### Density and volume per atom of crystals of space group Pm

Unnamed-code calculations with PBE supplied the density and volume per atom of the 8 crystals of space group Pm tabulated below. Unlike the other columns, the mean atomic mass requires no calculation beyond the formula.

| crystal | density (g/cm³) | mean atomic mass (u) | volume per atom (Å³) |
|---|---|---|---|
| Pt4Si3Ge | 12.3 | 117.15 | 15.8 |
| Zr3TiZnAl3 | 5.3 | 58.48 | 18.4 |
| Zr3HfSi3Ge | 7.1 | 76.13 | 17.9 |
| Mg2ZnCdTe4 | 4.5 | 92.10 | 33.6 |
| Pd4Si3Ge | 7.8 | 72.82 | 15.4 |
| Ni4Si3Ge | 6.5 | 48.96 | 12.6 |
| Mg2SiSnN4 | 4.1 | 31.43 | 12.7 |
| NbCr2RuCN | 8.0 | 54.00 | 11.2 |

In most cases, a crystal whose volume per atom is larger also has a higher mean atomic mass. Zr3TiZnAl3 runs against this tendency: its volume per atom of 18.4 Å³ is larger than that of Pt4Si3Ge (15.8 Å³), yet its mean atomic mass, 58.48 u, is lower than the 117.15 u of Pt4Si3Ge. A further exception is Mg2SiSnN4: its volume per atom of 12.7 Å³ is larger than the 11.2 Å³ of NbCr2RuCN, yet its mean atomic mass of 31.43 u is lower than that of NbCr2RuCN (54.00 u). With each step down the group, the volume per atom increases: Ni4Si3Ge 12.6 Å³, Pd4Si3Ge 15.4 Å³, Pt4Si3Ge 15.8 Å³. Not all of these crystals need exist outside of calculations, since calculations of this kind do not show whether they can be made.